**Crystals of two elements and their density, mean nearest-neighbour distance and net spin moment per atom**

The table below lists the density, mean nearest-neighbour distance and net spin moment per atom of 7 crystals of two elements, all calculated with LDA in SIESTA.

```
crystal   structure  density (g/cm³)  mean nearest-neighbour distance (Å)  net moment per atom (μB)
V3S4           C2/m              4.6                                 2.31                     0.211
FeP          I4/mmm              6.0                                 2.28                     0.000
MnSi          P2_13              6.3                                 2.24                     0.364
FeO          I4/mmm              6.4                                 2.05                     0.000
Fe3Ge    Cu3Au type              8.9                                 2.51                     1.484
CoNi2     CdI2 type              9.7                                 2.41                     0.927
Co2Ru          Amm2             11.0                                 2.45                     0.448
```

If we compare the mean nearest-neighbour distance with the net spin moment per atom, we find that the two rise together for the most part. V3S4 does not fit this tendency: its mean nearest-neighbour distance is larger than that of MnSi (2.31 Å against 2.24 Å), yet its net spin moment per atom is smaller (0.211 μB against 0.364 μB).